Here we turn to 15 crystals of space group Pmm2 that contain oxygen. Their lattice parameter a and maximum zone-centre phonon frequency without LO shift, as calculated with MACE-MPA-0+D3(BJ) in MACE, are listed in the table that follows. The mean atomic mass in the table is not a result of the calculations but follows directly from the formula.

\begin{tabular}{lrrr}
\hline
crystal & mean atomic mass (u) & a (Å) & max. phonon at Γ, no LO shift (cm⁻¹) \\
\hline
BaZr2PbO6 & 62.30 & 4.219 & 712 \\
BaHf2PbO6 & 79.75 & 4.173 & 730 \\
BaSn2PbO6 & 67.79 & 4.148 & 655 \\
LiZr2BiO6 & 49.44 & 4.061 & 766 \\
Sr2ScNbO6 & 40.91 & 4.059 & 779 \\
ScTaPb2O6 & 73.63 & 4.058 & 725 \\
BaTi2PbO6 & 53.63 & 3.964 & 765 \\
ZrGePb2O6 & 67.42 & 3.953 & 681 \\
BaCaTi2O6 & 36.91 & 3.913 & 790 \\
Ca2ZrTiO6 & 31.52 & 3.898 & 769 \\
MgSn3O4 & 55.55 & 3.869 & 591 \\
Mg2ZrTiO6 & 28.37 & 3.832 & 836 \\
Mg2ZrSiO6 & 26.39 & 3.659 & 883 \\
ZrHf3O8 & 62.89 & 3.589 & 703 \\
Zn3CdSn2O6 & 53.50 & 3.577 & 601 \\
\hline
\end{tabular}

The maximum zone-centre phonon frequency without LO shift is highest for Mg2ZrSiO6, where it reaches 883 cm⁻¹, and lowest for MgSn3O4, where it comes to 591 cm⁻¹. The table suggests that the maximum zone-centre phonon frequency without LO shift generally runs against the mean atomic mass: crystals whose mean atomic mass is higher mostly have a maximum zone-centre phonon frequency without LO shift that is lower. Looking closely, BaHf2PbO6 and MgSn3O4 do not fit the pattern. The mean atomic mass is 79.75 u for BaHf2PbO6 and 55.55 u for MgSn3O4, while the maximum zone-centre phonon frequency without LO shift is 730 cm⁻¹ for BaHf2PbO6 and 591 cm⁻¹ for MgSn3O4, so the maximum zone-centre phonon frequency without LO shift of BaHf2PbO6 is higher. Compare BaTi2PbO6 with Zn3CdSn2O6: their mean atomic mass is almost the same, 53.63 u against 53.50 u, while their maximum zone-centre phonon frequency without LO shift stands well apart, 765 cm⁻¹ against 601 cm⁻¹. Along BaTi2PbO6 765 cm⁻¹, BaZr2PbO6 712 cm⁻¹, BaHf2PbO6 730 cm⁻¹, where only one element changes and it descends its group, the maximum zone-centre phonon frequency without LO shift shows no consistent rise or fall.